Calculated ionisation energy, band gap and electron affinity across films that contain tin

Covered here: 6 films that contain tin, each with its ionisation energy, band gap and electron affinity as calculated by r2SCAN in the unnamed plane-wave code.

| crystal | crystal structure | film | ionisation energy (eV) | band gap (eV) | electron affinity (eV) |
|---|---|---|---|---|---|
| SnSiO4(100) | P-42_1m | 11.3 Å | 7.72 | 2.8 | 4.9 |
| Mg2SnS3(10-10) | P-3m1 | 6.6 Å | 6.01 | 2.6 | 3.4 |
| SiGe2Sn(100) | Pmn2_1 | 8.2 Å, H-capped | 4.69 | 1.4 | 3.3 |
| Si3Sn(010) | Fmm2 | 9.6 Å, H-capped | 4.64 | 1.0 | 3.7 |
| SiSn(10-10) | wurtzite | 11.0 Å, H-capped | 4.59 | 1.0 | 3.6 |
| SrCdSnH2(11-20) | P3m1 | 9.5 Å | 4.33 | 0.7 | 3.6 |

Among all entries, SnSiO4(100) shows the largest band gap (2.8 eV) and SrCdSnH2(11-20) the smallest (0.7 eV). Across the table, ionisation energy mostly increases along with band gap, so a larger band gap tends to mean a higher ionisation energy.